## Band gaps of crystals of space group P2_1

The band gaps shown here were obtained from MS2 calculations in VASP for 9 crystals of space group P2_1. Before these calculations, all structures had been relaxed with PBEsol. The mean atomic mass followed from the formula and was therefore not one of the calculated results.

```
crystal   band gap (eV)  mean atomic mass (u)
Pd2TeSe3           0.00                  96.2
CoPtSi2            0.00                  77.5
CoIrSi2            0.00                  76.8
LuTaO4             3.47                  70.0
LaTaO4             2.71                  64.0
YTaO4              3.30                  55.6
HfTiO4             2.83                  48.4
ScTaO4             3.36                  48.3
SiGeO4             4.34                  27.5
```

Crystals with a higher mean atomic mass tended to have a smaller band gap. This did not hold for LuTaO4 and HfTiO4. The mean atomic mass of LuTaO4 was higher, 70.0 u against 48.4 u, yet its band gap was larger, 3.47 eV against 2.83 eV. Averaged over the 6 crystals that contain oxygen, the band gap was 3.33 eV. For the other crystals it was 0.00 eV.